# Density of states near the Fermi level and Drude plasma energy of crystals of the CsCl type

For 7 crystals of the CsCl type, density of states near the Fermi level and Drude plasma energy as calculated with r2SCAN using VASP 6.6.1.

```
crystal	DOS within 0.2 eV of the Fermi level (states/eV per atom)	Drude plasma energy (eV)
CdAg	0.245	9.31
MgAu	0.258	9.01
NbMo	0.551	8.28
AlRu	0.759	8.05
WMo	0.469	7.55
GaNi	0.407	7.38
LaAg	0.835	5.06
```

The highest density of states near the Fermi level belongs to LaAg at 0.835 states/eV per atom, the lowest density of states near the Fermi level to CdAg at 0.245 states/eV per atom. Where density of states near the Fermi level is higher, Drude plasma energy is mostly lower. An exception is NbMo: its density of states near the Fermi level is higher than that of GaNi (0.551 states/eV per atom against 0.407 states/eV per atom), yet its Drude plasma energy is higher (8.28 eV against 7.38 eV).